# Ionisation energy, minimum direct gap and electron affinity of films that contain aluminium

This table gives ionisation energy, minimum direct gap and electron affinity for 11 films that contain aluminium, all values calculated with rSCAN in VASP 6.6.1. The calculations use structures relaxed earlier with PBEsol.

<table>
<tr><th>crystal</th><th>crystal structure</th><th>film</th><th>ionisation energy (eV)</th><th>minimum direct gap (eV)</th><th>electron affinity (eV)</th></tr>
<tr><td>Al5B2N7(110)</td><td>–</td><td>11 Å, B at the surface</td><td>6.787</td><td>1.9</td><td>5.059</td></tr>
<tr><td>Al2AsP(11-20)</td><td>R3m</td><td>9.9 Å</td><td>5.812</td><td>1.5</td><td>4.675</td></tr>
<tr><td>AlGaSbAs(11-20)</td><td>R3m</td><td>10.5 Å</td><td>5.096</td><td>0.9</td><td>4.336</td></tr>
<tr><td>Al2SbP(11-20)</td><td>R3m</td><td>8.2 Å</td><td>5.413</td><td>1.4</td><td>4.305</td></tr>
<tr><td>AlIn2SbAs2(010)</td><td>Imm2</td><td>8.6 Å</td><td>4.948</td><td>1.0</td><td>4.017</td></tr>
<tr><td>Al2PN(11-20)</td><td>R3m</td><td>10.3 Å</td><td>5.141</td><td>1.2</td><td>3.996</td></tr>
<tr><td>AlInP2(11-20)</td><td>P3m1</td><td>8.0 Å</td><td>5.882</td><td>2.2</td><td>3.837</td></tr>
<tr><td>GaAlN2(110)</td><td>P4/mmm</td><td>6.2 Å</td><td>4.468</td><td>1.9</td><td>3.540</td></tr>
<tr><td>Sc2AlIn3N6(010)</td><td>–</td><td>10 Å, N at the surface</td><td>4.138</td><td>0.6</td><td>3.498</td></tr>
<tr><td>LiAlO2(11-20)</td><td>R-3m</td><td>9.8 Å</td><td>6.113</td><td>4.1</td><td>2.017</td></tr>
<tr><td>Al2O3(0001)</td><td>R-3c</td><td>13.0 Å</td><td>6.987</td><td>5.6</td><td>1.349</td></tr>
</table>

In most cases the minimum direct gap is larger where the ionisation energy is higher. Al2PN(11-20) departs from this: its ionisation energy is higher than that of GaAlN2(110) (5.141 eV against 4.468 eV), yet its minimum direct gap is smaller (1.2 eV against 1.9 eV).